**Crystals of space group Imm2 compared by volume per atom, shear modulus, bulk modulus and Poisson's ratio**

Calculations with EAM in LAMMPS gave the volume per atom, shear modulus, bulk modulus and Poisson's ratio of the 14 crystals of space group Imm2 in this table.

```
crystal   volume per atom (Å³)  shear modulus (GPa)  bulk modulus (GPa)  Poisson's ratio
CoNi2Cu4                 11.45                66.19               137.8             0.29
Fe2CoNi                  11.27                43.84               146.9             0.36
Fe2CoNi2                 11.25                52.74               148.0             0.34
Fe2Co2Ni                 11.28                46.40               149.9             0.36
TiAu7Pt                  16.98                26.29               153.9             0.42
FeCoNi                   11.20                53.84               155.2             0.34
FeCoPd                   12.66                50.32               172.2             0.37
FeNi2Pt2                 12.37                47.79               188.2             0.38
TiTaMo2                  16.58                84.37               191.2             0.31
FeCoPt                   12.11                46.74               194.2             0.39
AlWMo2                   16.21                85.03               199.8             0.31
CoNiPt                   12.00                56.78               204.8             0.37
TiAu3Pt5                 15.89                33.91               207.0             0.42
AlW2Mo                   16.32                91.61               235.7             0.33
```

Crystals with a higher shear modulus mostly have a lower Poisson's ratio. An exception: FeNi2Pt2 has a higher shear modulus than Fe2CoNi (47.79 GPa against 43.84 GPa), and still its Poisson's ratio of 0.38 is higher than that of Fe2CoNi, 0.36. The Poisson's ratio grows at every step along FeCoNi 0.34, FeCoPd 0.37, FeCoPt 0.39, where one element moves down its group. The 5 crystals that contain platinum have a mean Poisson's ratio of 0.40, the others one of 0.33.